Computed values for point defects in crystals that contain yttrium: outward shift of the neighbours and maximum shift of a host atom

Below are the outward shift of the neighbours and maximum shift of a host atom of 6 point defects in crystals that contain yttrium. All values come from calculations with SevenNet-l3i5+D3(BJ) in SevenNet 0.13.0.

```
crystal	crystal structure	defect	mean outward shift of neighbours (Å)	max. shift of a host atom (Å)
Y2O3	Ia-3	Y vacancy (site 1 of 2), cell of 39 atoms	0.24	0.313
YSc2InN4	I-4m2	Sc vacancy (site 1 of 2), cell of 31 atoms	0.17	0.215
YNbGe2O8	I-4	Nb-on-Ge antisite (site 2 of 2), cell of 24 atoms	0.11	0.152
LaLuY2O6	Pm	O vacancy (next to 2 La and 2 Y), cell of 29 atoms	-0.02	0.139
Y3Sc4InN8	Pmmm	Y vacancy (site 2 of 3), cell of 31 atoms	0.08	0.112
YN	rock salt	N vacancy, cell of 31 atoms	0.09	0.090
```

Of the crystals in the table, the Y vacancy in Y2O3 has the largest maximum shift of a host atom (0.313 Å) and the N vacancy in YN has the smallest maximum shift of a host atom (0.090 Å). Crystals with a larger outward shift of the neighbours tend to have a larger maximum shift of a host atom as well, though not without exception. The trend does not hold for the N vacancy in YN and the O vacancy in LaLuY2O6. Although the N vacancy in YN has the larger outward shift of the neighbours, 0.09 Å compared with −0.02 Å, its maximum shift of a host atom of 0.090 Å is smaller than that of the O vacancy in LaLuY2O6, 0.139 Å.